Crystals that contain silicon: band gaps

Listed below are 14 crystals that contain silicon together with their band gaps. These values were obtained from calculations with r2SCANh performed in VASP 6.6.1. The calculations used structures that had previously been relaxed with HSE06. The column for the mean atomic mass was determined by the formula of each compound, not by the calculations.

```
crystal    structure  band gap (eV)  mean atomic mass (u)
SiSn          P6_3mc            1.0                    73
Ru4Si3Ge          R3            0.6                    70
Sr3SiO          Imma            0.8                    61
Cu2HgSiS4      I-42m            1.4                    61
ZnAg2SiS4        I-4            2.8                    55
Si2Bi2O7       Fd-3m            3.8                    53
SiGe          P6_3mc            1.2                    50
HfSiO4         F-43m            6.2                    45
Si3Sn3N8          Pm            2.9                    39
BaSiF6          R-3m            9.7                    35
ZrSiO4         F-43m            6.2                    31
TiSiO4         F-43m            5.6                    23
SiC           P6_3mc            3.2                    20
SiO2           I-42d            7.3                    20
```

Of the crystals in the table, BaSiF6 had the largest band gap, at 9.7 eV, and Ru4Si3Ge the smallest, at 0.6 eV. On the whole, the mean atomic mass decreased as the band gap increased, so that crystals with a larger band gap mostly had a lower mean atomic mass. An exception to this tendency was HfSiO4: its band gap was larger than that of SiC (6.2 eV against 3.2 eV), yet its mean atomic mass was higher (45 u against 20 u).